This table holds the volume per atom and density of 15 crystals of space group I4mm. All values were computed in VASP at the r2SCAN level.

```
crystal         volume per atom (Å³)  density (g/cm³)
Al3CuRu                       13.520              6.0
BaLaInO4                      16.082              6.7
ZrAlMoN3                      10.261              6.9
TiCu2AgW                      14.475             10.7
Ni6SbSe2                      13.910              8.4
CuAgSn                        17.766              9.0
NbWO5                         18.383              4.6
Ca4SnAs                       29.735              3.3
TiTaNbC3                      10.893              9.1
Ir5Sn7                        19.887             12.5
BaSr3Nb2Al2O12                12.251              5.6
Zr3HfSi4O4                    13.133              6.6
LaRuGe3                       19.936              7.6
BaIn2AgIr                     25.373              8.7
TiTaVC3                       10.175              8.6
```

The largest volume per atom in the set belongs to Ca4SnAs at 29.735 Å³, the smallest to TiTaVC3 at 10.175 Å³. Sorted by volume per atom, the crystals show no clear pattern in their densities.

For reference, density is mean atomic mass over volume per atom. When mass is given in u and volume in Å³, the factor 1.6605 converts the ratio to g/cm³. The 3 crystals that contain tin have a mean volume per atom of 22.463 Å³, the others one of 14.866 Å³.